Results for crystals that contain lutetium: elastic constant C11 and transverse speed of sound

Below are calculated values for 15 crystals that contain lutetium. The table gives the elastic constant C11 and transverse speed of sound, computed with SevenNet-0 in SevenNet 0.13.0.

```
crystal                    C11 (GPa)  transverse speed of sound (km/s)
LuTaSiGeO8 (I-4m2)             345.9                             3.341
LuScTe2 (R-3m)                  86.1                             1.606
LaLuSc2O6 (P-3m1)              227.0                             3.188
LuAsS4 (I4_1/amd)               53.0                             1.925
LuYSc2O6 (R3)                  276.9                             3.505
LaLuPCl (R3m)                   92.2                             1.867
LuCuO3 (cubic perovskite)      354.1                             3.048
LuYO3 (P3m1)                   249.1                             2.139
LuYV2O8 (I-4)                  232.1                             3.030
LuGaO3 (R-3)                   286.9                             2.769
LuPtBi (P4_2/mmc)              109.2                             1.294
Lu5Sc3Te (P-62m)                82.0                             1.314
LuHS (P4/nmm)                  173.4                             2.276
LaLuY2O6 (P3m1)                207.9                             1.995
LaLu3S4 (Pm-3m)                203.9                             1.930
```

Of all crystals in the table, LuCuO3 has the highest elastic constant C11 and LuAsS4 the lowest. Crystals with a higher elastic constant C11 mostly have a higher transverse speed of sound as well. LuPtBi and LuAsS4 go against this. LuPtBi has a higher elastic constant C11 (109.2 GPa against 53.0 GPa), yet its transverse speed of sound is lower (1.294 km/s against 1.925 km/s). LuCuO3 and LuYSc2O6 form one more exception. The elastic constant C11 is higher for LuCuO3 (354.1 GPa) than for LuYSc2O6 (276.9 GPa). The transverse speed of sound, however, is lower for LuCuO3. It is 3.048 km/s, compared with 3.505 km/s for LuYSc2O6. The mean elastic constant C11 is 272.5 GPa for the 8 crystals that contain oxygen, and 114.3 GPa for the others.